Here are 8 crystals of two elements, each with its mean nearest-neighbour distance and refractive index. The numbers come from calculations with r2SCAN+D4, run in the unnamed code.

| crystal | structure | mean nearest-neighbour distance (Å) | long-wavelength refractive index |
|---|---|---|---|
| KCl | rock salt | 3.1345 | 1.503 |
| MgS | NiAs type | 2.5963 | 2.222 |
| CdS | wurtzite | 2.5346 | 2.322 |
| NaF | rock salt | 2.2931 | 1.348 |
| SiS2 | C222_1 | 2.1263 | 2.216 |
| ZnF2 | P4_2/mnm | 2.0102 | 1.555 |
| LiF | rock salt | 1.9903 | 1.413 |
| Li2O | antifluorite | 1.9748 | 1.654 |

The mean nearest-neighbour distance is largest for KCl (3.1345 Å) and smallest for Li2O (1.9748 Å). There is no clear link between the mean nearest-neighbour distance and the refractive index in these crystals.